The table lists band gap and interlayer binding energy for 10 sheets that contain selenium, all calculated with LDA in VASP 6.6.1.

| crystal | form | band gap (eV) | binding energy of the two layers (J/m²) |
|---|---|---|---|
| ZrSeS | turned 180°, Se over S | 0.28 | 0.1128 |
| WSe2 | parallel, Se over Se | 1.48 | 0.0799 |
| PbSe | parallel, Pb over Se | 0.75 | 0.1289 |
| MoSe2 | parallel, Se over Se | 1.42 | 0.0806 |
| NbSe2 | turned 180°, Se over Nb | 0.00 | 0.2705 |
| WSeS | turned 180°, S over a hollow | 1.14 | 0.1540 |
| GaSe | turned 180°, Se over Se | 1.76 | 0.0660 |
| Sb2TeSe2 | turned 180°, Se over Se | 0.57 | 0.1049 |
| Bi2Te2Se | turned 180°, Te over Te | 0.52 | 0.2684 |
| NbSeS | parallel, Se over a hollow | 0.00 | 0.3052 |

There is a general tendency here for a higher interlayer binding energy to go with a smaller band gap. The trend fails for WSeS and ZrSeS. Although the interlayer binding energy of WSeS is higher (0.1540 J/m², against 0.1128 J/m²), its band gap is larger, at 1.14 eV against 0.28 eV.